# Calculated maximum gap near the Fermi level and distance to the site's neighbours of germanium-doped crystals

Below are maximum gap near the Fermi level and distance to the site's neighbours of 11 germanium-doped crystals, all computed with PBE using the unnamed code.

```
crystal     crystal structure                                                                defect  max. gap near the Fermi level (eV)  mean distance to neighbours (Å)
SiSn                      R3m                                            Ge-doped, cell of 30 atoms                               0.244                            2.672
Ga4In2SeS5                  –                                     Ge-doped, sheet, cell of 36 atoms                               0.941                            2.552
AlGaSbAs                  R3m  Ge-doped, +0.8% biaxial strain in the (0001) plane, cell of 28 atoms                               0.359                            2.505
Al2AsP                     Cm                                            Ge-doped, cell of 48 atoms                               1.098                            2.474
Ga3As2P                 I-4m2                                            Ge-doped, cell of 30 atoms                               0.545                            2.441
Al4GaP5                  Imm2                                            Ge-doped, cell of 30 atoms                               1.572                            2.434
PbTiO3                   I4/m                                            Ge-doped, cell of 40 atoms                               1.979                            2.372
Si4SnC5                   R3m                                            Ge-doped, cell of 40 atoms                               1.123                            1.997
Mg2SiSnO6                  R3                                            Ge-doped, cell of 70 atoms                               3.360                            1.935
GaInO3               P6_3/mmc                                            Ge-doped, cell of 30 atoms                               1.049                            1.900
LiInTl2F6               Fm-3m                                            Ge-doped, cell of 40 atoms                               3.933                            1.842
```

Where the maximum gap near the Fermi level is larger, the distance to the site's neighbours is usually smaller. An exception: Ge-doped Al4GaP5 has the larger maximum gap near the Fermi level (1.572 eV against 1.049 eV for Ge-doped GaInO3) but a larger distance to the site's neighbours (2.434 Å against 1.900 Å). Crystals that contain arsenic (3 in all) average 0.667 eV in maximum gap near the Fermi level, against 1.775 eV for the remaining ones.